## Calculated maximum shift of a host atom and maximum gap near the Fermi level of carbon vacancies

The maximum shift of a host atom and maximum gap near the Fermi level of 13 carbon vacancies were calculated with PBE, using VASP, and are collected in the table.

```
crystal	crystal structure	defect	max. shift of a host atom (Å)	max. gap near the Fermi level (eV)
SiC	P6_3mc	C vacancy (site 1 of 3), cell of 47 atoms	0.069	0.83
GeSiC2	R3m	C vacancy (next to 3 Ge and 1 Si), cell of 27 atoms	0.108	1.61
BC2N	Pmm2	C vacancy (next to 2 B and 2 C), cell of 31 atoms	0.116	0.54
SiC4	R3m	C vacancy (site 7 of 8), cell of 39 atoms	0.118	0.28
ZrSiC2	P3m1	C vacancy (next to 1 Si and 3 Zr), cell of 31 atoms	0.142	0.54
K2PdC2	P-3m1	C vacancy, cell of 29 atoms	0.300	0.70
Si4SnC5	Imm2	C vacancy (next to 3 Si), cell of 29 atoms	0.329	0.21
SiC2	P3m1	C vacancy (site 1 of 4), −1.2% biaxial strain in the (0001) plane, cell of 23 atoms	0.333	0.34
SiSnC2	P3m1	C vacancy (next to 3 Si and 1 Sn), cell of 31 atoms	0.484	1.14
VSbC2	R3m	C vacancy (4-fold site), cell of 27 atoms	0.605	0.25
MgPbC2N4	C2/m	C vacancy, cell of 31 atoms	0.791	0.99
CaMgC4	Cm	C vacancy (site 4 of 4), cell of 23 atoms	0.819	0.55
Na2CO3	C2/m	C vacancy, cell of 35 atoms	0.899	2.92
```

The largest maximum gap near the Fermi level belongs to the C vacancy in Na2CO3 (2.92 eV) and the smallest to the C vacancy in Si4SnC5 (0.21 eV). The maximum shift of a host atom and the maximum gap near the Fermi level appear unrelated for these crystals.